Crystals that contain oxygen: shear modulus, elastic constant C44, mean nearest-neighbour distance and elastic constant C11

Here we collect 12 crystals that contain oxygen together with their shear modulus, elastic constant C44, mean nearest-neighbour distance and elastic constant C11. Every value was calculated with SevenNet-0, using SevenNet.

```
crystal            structure  shear modulus (GPa)  C44 (GPa)  mean nearest-neighbour distance (Å)  C11 (GPa)
W3MoO12               P4/mmm                  112       58.3                               1.9254      564.3
MgSiO3                   R-3                  110       86.2                               1.8272      410.0
CaTiO3      cubic perovskite                   98       90.5                               2.1055      322.0
Ba3Ti2SnO9             P-3m1                   94       90.1                               2.1864      284.6
LiNbO3                  R-3c                   73       77.2                               2.0059      231.9
Zn2AlIn3O8              R-3m                   56       51.9                               2.0347      224.9
BaLaNi2O6             P4/mmm                   51       44.2                               2.1157      205.7
ScZn4InO7           P6_3/mmc                   44       39.5                               2.0136      210.7
Mg4Zn3NiO8              P3m1                   38       39.0                               1.9913      174.5
CdPbO3                   R-3                   34       26.5                               2.2049      185.9
KMg4AsO3               P-6m2                   21       12.4                               2.1676      122.5
Na4PtO4                 I4/m                   10       15.1                               2.1245       27.9
```

The elastic constant C11 ranges from 27.9 GPa for Na4PtO4 up to 564.3 GPa for W3MoO12. As a rule of thumb, a higher shear modulus goes with a higher elastic constant C11 in this table, with some exceptions. BaLaNi2O6 and ScZn4InO7 go against this. Although BaLaNi2O6 has the higher shear modulus of the two (51 GPa and 44 GPa), its elastic constant C11 of 205.7 GPa is lower than the 210.7 GPa of ScZn4InO7.